The surface energy and mean nearest-neighbour distance of films that contain platinum from calculation

For 18 films that contain platinum, the surface energy and mean nearest-neighbour distance listed in the table are results of calculations carried out with LAMMPS at the MEAM level.

```
crystal	crystal structure	film	surface energy (J/m²)	mean nearest-neighbour distance (Å)
Cu5Pt(001)	P2/m	6.2 Å	1.087	2.5491
Cu6Pt(100)	C2/m	8.6 Å	1.265	2.4878
Cu4Pt(10-11)	R-3m	9.1 Å	1.435	2.5103
Ni2Pt(001)	Immm	15.5 Å	1.706	2.5258
Ni6Pt(100)	C2/m	5.0 Å	1.737	2.4906
Cu2Pt(010)	P2_1/m	6.7 Å	1.764	2.5154
CuPt(11-20)	R-3m	4.1 Å	1.862	2.5064
Ni3Pt2(100)	C2/m	3.7 Å	1.917	2.5136
NiPt(11-20)	WC type	9.4 Å	2.027	2.5216
Ni4Pt3(100)	C2/m	5.3 Å	2.034	2.5159
FePt3(111)	Cu3Au type	4.5 Å	2.096	2.6647
PtMo(100)	Pmma	6.7 Å	2.295	2.6807
Fe3Pt(111)	Cu3Au type	10.6 Å	2.319	2.5813
CoPt(110)	P4/mmm	7.6 Å	2.380	2.5918
TiPt(100)	Pmma	11.4 Å	2.517	2.7714
FePt(10-10)	R-3m	6.3 Å	2.523	2.5925
V8Pt(101)	I4/mmm	5.7 Å	2.651	2.5279
VPt2(001)	Immm	16.8 Å	2.908	2.6890
```

Taken together, the entries show the surface energy growing with the mean nearest-neighbour distance in most cases, so that a larger mean nearest-neighbour distance mostly goes with a higher surface energy. One pair that goes against it is Cu5Pt(001) and CuPt(11-20). Although Cu5Pt(001) has the larger mean nearest-neighbour distance, 2.5491 Å compared with 2.5064 Å, its surface energy of 1.087 J/m² is lower than the 1.862 J/m² of CuPt(11-20). The surface energy spans the range from 1.087 J/m² for Cu5Pt(001) to 2.908 J/m² for VPt2(001). Those 5 crystals in the table that contain copper show a mean surface energy of 1.483 J/m², the rest one of 2.239 J/m². Although the mean nearest-neighbour distances of Ni2Pt(001) (2.5258 Å) and V8Pt(101) (2.5279 Å) are almost equal, their surface energies differ markedly, at 1.706 J/m² and 2.651 J/m².